Here are 11 films with (0001) faces, each with its net spin moment per atom and density of states near the Fermi level. The numbers come from calculations with WC, run in FLEUR MaX-R8.1. The geometries used here were relaxed in advance with PBEsol.

\begin{tabular}{lrrrr}
\hline
crystal & crystal structure & film & net moment per atom (μB) & DOS within 0.2 eV of the Fermi level (states/eV per atom) \\
\hline
Pr2O3(0001) & P-3m1 & 5.9 Å & 0.80 & 2.00 \\
Ni(0001) & hcp & 16.1 Å & 0.63 & 1.98 \\
CoNi3(0001) & P6\_3/mmc & 4.0 Å & 0.93 & 1.53 \\
Ti6AlPb(0001) & – & 10 Å, Al at the surface & 0.25 & 1.34 \\
Ti6InPb(0001) & – & 10 Å, In at the surface & 0.25 & 1.32 \\
Ti6SnPb(0001) & – & 10 Å, Sn at the surface & 0.19 & 1.31 \\
CoIr2(0001) & CdI2 type & 19.1 Å & 0.54 & 1.26 \\
Co3Ir2(0001) & – & 10 Å, Ir at the surface & 1.05 & 1.12 \\
Co3Mo(0001) & P6\_3/mmc & 8.1 Å & 0.33 & 1.06 \\
Co(0001) & P6\_3/mmc & 9.9 Å & 1.61 & 0.95 \\
VSi2(0001) & – & 10 Å, V at the surface & 0.16 & 0.69 \\
\hline
\end{tabular}

The density of states near the Fermi level spans a range from 0.69 states/eV per atom for VSi2(0001) to 2.00 states/eV per atom for Pr2O3(0001). There is no clear link between the net spin moment per atom and the density of states near the Fermi level in these crystals.